**Point defects in crystals that contain zirconium: maximum gap near the Fermi level and defect formation energy**

This memo covers 8 point defects in crystals that contain zirconium. Their maximum gap near the Fermi level and defect formation energy were calculated with GPAW using r2SCAN, and the results are tabulated below.

| crystal | crystal structure | defect | max. gap near the Fermi level (eV) | defect formation energy (eV) |
|---|---|---|---|---|
| Ba3ZrTi2O9 | Amm2 | Zr-on-Ti antisite, cell of 30 atoms | 2.860 | −1.0 |
| Sr2ZrCu2Se5 | C2/m | Cu vacancy, cell of 29 atoms | 0.279 | 0.6 |
| Zr3TiO8 | Immm | Ti-on-Zr antisite (site 1 of 2), cell of 36 atoms | 2.910 | 1.4 |
| Zr3HfO8 | Pmm2 | Zr interstitial, cell of 25 atoms | 2.542 | 3.2 |
| ZrHfO4 | I4_1/a | Zr interstitial, cell of 25 atoms | 2.687 | 3.7 |
| ZrSiO4 | I4_1/a | Si-on-Zr antisite, cell of 24 atoms | 3.950 | 6.9 |
| Mg2Zr3O8 | P6_3mc | O vacancy (next to 1 Mg and 3 Zr), cell of 25 atoms | 2.216 | 7.3 |
| ZrHf3O8 | Amm2 | Hf vacancy (site 1 of 2), cell of 23 atoms | 2.677 | 16.9 |

For this set of crystals, knowing the maximum gap near the Fermi level gives little guide to the defect formation energy. Splitting the table, the 3 crystals that contain hafnium give a mean defect formation energy of 7.9 eV and the others 3.0 eV. The Zr interstitial in ZrHfO4 and the Hf vacancy in ZrHf3O8 have nearly the same maximum gap near the Fermi level (2.687 eV and 2.677 eV) but clearly different defect formation energies (3.7 eV and 16.9 eV). At the top of the range for defect formation energy is the Hf vacancy in ZrHf3O8, with 16.9 eV. At the bottom is the Zr-on-Ti antisite in Ba3ZrTi2O9, with −1.0 eV.